**Computed ionisation energy, electron affinity and band gap for films with (11-20) faces**

For 12 films with (11-20) faces, the ionisation energy, electron affinity and band gap have been calculated with PBE, using CP2K. The results are collected in the table below. All calculations start from structures that had previously been relaxed with PBEsol.

| crystal | crystal structure | film | ionisation energy (eV) | electron affinity (eV) | band gap (eV) |
|---|---|---|---|---|---|
| Sc2CO(11-20) | P-6m2 | 3.8 Å | 2.77 | 2.51 | 0.27 |
| LiAlS2(11-20) | P3m1 | 9.4 Å | 6.11 | 3.82 | 2.29 |
| K2ZnCdBi2(11-20) | P-6m2 | 9.6 Å | 3.76 | 3.12 | 0.63 |
| AlIn3N4(11-20) | P3m1 | 6.9 Å | 5.44 | 4.63 | 0.82 |
| Pb2SeS(11-20) | R-3m | 8.5 Å | 4.57 | 3.41 | 1.17 |
| GaInAs2(11-20) | R3m | 4.2 Å | 5.03 | 3.42 | 1.62 |
| ScAlGaN3(11-20) | P3m1 | 8.1 Å | 4.53 | 2.69 | 1.84 |
| Al2PN(11-20) | R3m | 5.2 Å | 5.31 | 4.51 | 0.80 |
| SrZnCdAs2(11-20) | P3m1 | 6.5 Å | 3.91 | 3.49 | 0.42 |
| SnPbSeS(11-20) | P3m1 | 4.1 Å | 4.89 | 3.51 | 1.38 |
| PbHCl(11-20) | P6_3/mmc | 7.8 Å | 4.35 | 3.40 | 0.96 |
| CsBiF6(11-20) | R-3 | 12.0 Å | 9.60 | 6.62 | 2.98 |

In general, the larger the electron affinity, the higher the ionisation energy, with some exceptions. SrZnCdAs2(11-20) and Pb2SeS(11-20) form an exception: the larger electron affinity belongs to SrZnCdAs2(11-20) (3.49 eV, compared with 3.41 eV), whereas its ionisation energy (3.91 eV) is lower than that of Pb2SeS(11-20) (4.57 eV). The electron affinity ranges from 2.51 eV for Sc2CO(11-20) to 6.62 eV for CsBiF6(11-20).